### Calculated formation energy and minimum direct gap of crystals that contain beryllium

Each of the 10 crystals that contain beryllium below is given with its formation energy and minimum direct gap. These were calculated with PBE in GPAW 26.7.0.

| crystal | structure | formation energy (eV/atom) | minimum direct gap (eV) |
|---|---|---|---|
| ZnBe3Hg2Te6 | P3m1 | -0.24 | 0.644 |
| BaBeS4 | P2_1/c | -0.73 | 0.852 |
| ScBe2N2Cl | P-6m2 | -1.08 | 1.132 |
| MgBeCd2Te4 | Cm | -0.50 | 1.290 |
| MgBeSe4 | P2_1/c | -0.53 | 1.334 |
| Zn2BeTeS2 | Imm2 | -0.66 | 1.405 |
| Zn2BeSeS2 | P3m1 | -0.79 | 1.867 |
| Be2TeSe | P-4m2 | -0.55 | 1.902 |
| Zn6BeCdS8 | P-42m | -0.82 | 2.080 |
| BeH2 | P3_121 | -0.03 | 6.204 |

The minimum direct gap does not follow the formation energy in any clear way.